Crystals of space group Pm-3m: phonon-limited resistivity at 300 K, elastic constant C12 and minimum optical phonon frequency

Each row is one of 12 crystals of space group Pm-3m. The columns give phonon-limited resistivity at 300 K, elastic constant C12 and minimum optical phonon frequency. Every value was calculated with PBEsol, using the unnamed code.

```
crystal   resistivity from phonons at 300 K (μΩ cm)  C12 (GPa)  min. optical phonon at Γ (cm⁻¹)
Ti3NbN4                                        20.1      107.3                           197.69
Ti3TaC4                                        14.1      127.0                           216.38
HfTi3CN3                                       15.3      110.3                           202.21
La3YN                                          45.9       37.5                            77.98
La3MgO                                         20.6       36.7                            75.82
LaB6                                            6.9       26.0                           186.24
Mg3InC                                          9.9       37.6                           131.38
Ti3CdN                                         53.6      105.8                           166.07
Hf3TaC4                                        14.4      109.7                           153.22
Y3GaO                                          24.5       50.8                           106.86
Y3AlO                                          24.2       52.5                           151.16
Y3InO                                          23.1       54.2                           114.50
```

The trend is positive. A higher minimum optical phonon frequency usually comes with a higher elastic constant C12. LaB6 and Y3InO form an exception. LaB6 has a higher minimum optical phonon frequency (186.24 cm⁻¹ against 114.50 cm⁻¹). Its elastic constant C12 is lower all the same (26.0 GPa against 54.2 GPa). A mean elastic constant C12 of 112.6 GPa holds for the 4 crystals that contain titanium. The remaining ones average 50.6 GPa.